# Computed electron affinity, surface energy, ionisation energy and band gap of films with (010) faces that contain sulfur

Given below: electron affinity, surface energy, ionisation energy and band gap of 12 films with (010) faces that contain sulfur. All values were calculated with PBEsol, using VASP.

| crystal | crystal structure | film | electron affinity (eV) | surface energy (J/m²) | ionisation energy (eV) | band gap (eV) |
|---|---|---|---|---|---|---|
| BaSrZn2S2O2(010) | Amm2 | 9.6 Å | 2.72 | 0.82 | 4.7 | 1.960 |
| Li2LuBiS4(010) | C2/m | 5.8 Å | 4.21 | 0.96 | 4.8 | 0.584 |
| AgBi2S3Br(010) | P2_1/m | 8.0 Å | 4.32 | 0.37 | 5.2 | 0.844 |
| Au2S3(010) | Fdd2 | 3.5 Å | 3.80 | 0.27 | 5.3 | 1.548 |
| BiSI(010) | Pnma | 6.2 Å | 4.12 | 0.44 | 5.5 | 1.369 |
| ZnCd2SeS2(010) | Imm2 | 6.1 Å | 3.90 | 0.47 | 5.5 | 1.607 |
| Hg2SeS(010) | Cm | 6.4 Å | 4.47 | 0.19 | 5.7 | 1.190 |
| AlAgSeS(010) | Cc | 12.2 Å | 4.11 | 0.42 | 5.8 | 1.704 |
| GaInS3(010) | Cc | 13.3 Å | 4.44 | 0.47 | 6.0 | 1.530 |
| MgCd2S3(010) | Imm2 | 6.1 Å | 3.92 | 0.48 | 6.2 | 2.234 |
| Zn3HgS4(010) | Cm | 3.9 Å | 3.62 | 0.31 | 6.2 | 2.545 |
| GaBSO2(010) | Ima2 | 13.5 Å | 5.09 | 0.48 | 6.3 | 1.185 |

The band gap is largest for Zn3HgS4(010) (2.545 eV) and smallest for Li2LuBiS4(010) (0.584 eV). The electron affinity tends to be smaller where the band gap is larger.

Hg2SeS(010) and Li2LuBiS4(010) go against this. Hg2SeS(010) has the larger band gap (1.190 eV against 0.584 eV), yet its electron affinity is larger: 4.47 eV against 4.21 eV. A further counterexample is AlAgSeS(010) compared with Au2S3(010). Its band gap is larger (1.704 eV against 1.548 eV), and its electron affinity is nevertheless larger (4.11 eV against 3.80 eV). The 3 crystals that contain bismuth have a mean band gap of 0.932 eV, the others one of 1.723 eV.